### Densities of states near the Fermi level of crystals of space group P-3m1

Calculations with PBEsol in FLEUR give the densities of states near the Fermi level of the 12 crystals of space group P-3m1 shown in the table. Structural relaxation was carried out separately, with r2SCAN, prior to these calculations. Note on the columns: the mean atomic mass is obtained from the formula, not from the calculations.

```
crystal   mean atomic mass (u)  DOS within 0.2 eV of the Fermi level (states/eV per atom)
In3Ag2                     112                                                      0.398
Hf3C2N                      96                                                      0.160
VMo3N4                      49                                                      0.427
Ti3C2N                      30                                                      0.235
Cd3TeSe2                   104                                                      0.248
HfCu2P2                     74                                                      0.132
HfMoN2                      76                                                      0.314
Ti3PO2                      34                                                      0.722
Al3Ru2                      57                                                      0.375
ZrRu2N3                     56                                                      0.664
Ru3Mo2                      99                                                      0.999
Zr3C2N                      52                                                      0.182
```

- Within this set, the mean atomic mass does not follow the density of states near the Fermi level in any clear way.
- Consider Ti3C2N 0.235 states/eV per atom, Zr3C2N 0.182 states/eV per atom, Hf3C2N 0.160 states/eV per atom. Only one element is exchanged, each time for the next one down the group, and the density of states near the Fermi level falls every time.
- Split the table into the 3 crystals that contain ruthenium and the rest. The mean density of states near the Fermi level is 0.679 states/eV per atom for the first group and 0.313 states/eV per atom for the second.
- Of all entries, Ru3Mo2 has the highest density of states near the Fermi level (0.999 states/eV per atom) and HfCu2P2 the lowest (0.132 states/eV per atom).